**Computed values of maximum shift of a host atom and maximum gap near the Fermi level for point defects in crystals that contain oxygen**

VASP 6.6.1 calculations at the PBE level were carried out for 11 point defects in crystals that contain oxygen, and the resulting maximum shift of a host atom and maximum gap near the Fermi level are tabulated below.

| crystal | crystal structure | defect | max. shift of a host atom (Å) | max. gap near the Fermi level (eV) |
|---|---|---|---|---|
| ZnO | P4_2/mnm | H interstitial, cell of 33 atoms | 0.906 | 0.6 |
| LuAl3O6 | R3 | Al vacancy (site 2 of 3), cell of 39 atoms | 0.320 | 4.7 |
| SiGe2SnO8 | Pmmm | O vacancy (next to 1 Si), cell of 35 atoms | 0.279 | 1.5 |
| TaNbO5 | Cm | O vacancy (site 2 of 4), cell of 27 atoms | 0.264 | 2.1 |
| ZnGaTlO4 | R3m | Ga-on-Tl antisite, cell of 28 atoms | 0.213 | 0.4 |
| ScAlCu2O4 | P2/m | Cu vacancy (site 2 of 2), cell of 31 atoms | 0.153 | 2.3 |
| MgZn3O4 | P3m1 | Li interstitial, cell of 33 atoms | 0.137 | 1.0 |
| ZrTi2Pb3O9 | P4mm | O vacancy (site 4 of 6), cell of 29 atoms | 0.086 | 1.2 |
| NaLiTa2O4 | P-3m1 | Na-on-Ta antisite, −0.8% biaxial strain in the (0001) plane, cell of 32 atoms | 0.086 | 0.6 |
| Cu5Ag3O4 | P2/m | Cu vacancy (8-fold site), cell of 23 atoms | 0.086 | 0.5 |
| Sr2ZrHfO6 | P4/mbm | Zr-on-Hf antisite, cell of 40 atoms | 0.022 | 3.8 |

The values in the table give no indication of a clear link between the maximum shift of a host atom and the maximum gap near the Fermi level. The mean maximum gap near the Fermi level amounts to 0.7 eV among the 3 crystals that contain zinc and to 2.1 eV among the rest.